### Calculated elastic constant C11, transverse speed of sound and mean nearest-neighbour distance of crystals that contain tin

Calculations with SevenNet-0, carried out in SevenNet 0.13.0, gave the elastic constant C11, transverse speed of sound and mean nearest-neighbour distance of 13 crystals that contain tin shown in the table.

<table>
<tr><th>crystal</th><th>structure</th><th>C11 (GPa)</th><th>transverse speed of sound (km/s)</th><th>mean nearest-neighbour distance (Å)</th></tr>
<tr><td>Mg2GeSnO6</td><td>R3</td><td>285.5</td><td>3.7</td><td>1.979</td></tr>
<tr><td>SnO2</td><td>P4_2/mnm</td><td>206.8</td><td>3.4</td><td>2.092</td></tr>
<tr><td>CsLaSn2O6</td><td>P4/mmm</td><td>231.9</td><td>3.3</td><td>2.236</td></tr>
<tr><td>HfCd2SnO6</td><td>R3</td><td>271.3</td><td>2.9</td><td>2.109</td></tr>
<tr><td>Ca6SnPbO2</td><td>Fm-3m</td><td>77.7</td><td>2.5</td><td>2.631</td></tr>
<tr><td>Mg2SnSe3</td><td>P-3m1</td><td>83.2</td><td>2.4</td><td>2.819</td></tr>
<tr><td>Zn2SnF6</td><td>P-62m</td><td>99.0</td><td>2.1</td><td>2.121</td></tr>
<tr><td>HfSnS4</td><td>R-3m</td><td>105.3</td><td>1.9</td><td>2.678</td></tr>
<tr><td>RbKSn2O3</td><td>R-3m</td><td>64.0</td><td>1.8</td><td>2.363</td></tr>
<tr><td>SrCaCo8Sn4</td><td>I422</td><td>110.0</td><td>1.6</td><td>2.555</td></tr>
<tr><td>Ga2Ni2Sn</td><td>P4/mbm</td><td>143.0</td><td>1.6</td><td>2.588</td></tr>
<tr><td>MnSn3Te4</td><td>Pm-3m</td><td>85.7</td><td>1.6</td><td>3.146</td></tr>
<tr><td>MnRuSn4</td><td>I422</td><td>107.7</td><td>1.3</td><td>2.832</td></tr>
</table>

The transverse speed of sound ranged from 1.3 km/s for MnRuSn4 to 3.7 km/s for Mg2GeSnO6. The mean nearest-neighbour distance tended to be smaller where the transverse speed of sound was higher, with some exceptions. Compared with SrCaCo8Sn4, Mg2SnSe3 had a higher transverse speed of sound (2.4 km/s against 1.6 km/s) but a larger mean nearest-neighbour distance (2.819 Å against 2.555 Å), contrary to the trend. The mean transverse speed of sound was 2.9 km/s among the 6 crystals that contain oxygen and 1.8 km/s among those that did not.